For 9 crystals that contain oxygen we now have isotopically pure lattice thermal conductivity at 300 K and heat capacity at 300 K, calculated at the PET-OMAD-S level in UPET. They are all in the table.

```
crystal           lattice thermal conductivity at 300 K, single isotopes (W/(m K))  isobaric heat capacity at 300 K (J/(K·mol of atoms))
SiO2 (rutile)                                                                 82.5                                                  14.3
MgCO3 (R-3c)                                                                  16.9                                                  15.3
SiO2 (I-42d)                                                                  10.6                                                  15.3
HfO2 (P2_1/c)                                                                 11.5                                                  19.1
SrWO4 (I4_1/a)                                                                 2.3                                                  19.5
CaMg3O4 (Pm-3m)                                                               13.1                                                  20.4
ZnCdO2 (P3m1)                                                                  4.4                                                  20.9
Ba2ZnWO6 (Fm-3m)                                                               3.8                                                  21.0
Na2HgO2 (I4/mmm)                                                               4.5                                                  22.5
```

In most cases the crystal with the higher isotopically pure lattice thermal conductivity at 300 K has the lower heat capacity at 300 K. Na2HgO2 and SrWO4 don't fit this. The isotopically pure lattice thermal conductivity at 300 K of Na2HgO2 is higher (4.5 W/(m K) vs. 2.3 W/(m K)), but its heat capacity at 300 K of 22.5 J/(K·mol of atoms) is higher than the 19.5 J/(K·mol of atoms) of SrWO4. The heat capacity at 300 K runs from 14.3 J/(K·mol of atoms) for SiO2 (rutile) up to 22.5 J/(K·mol of atoms) for Na2HgO2.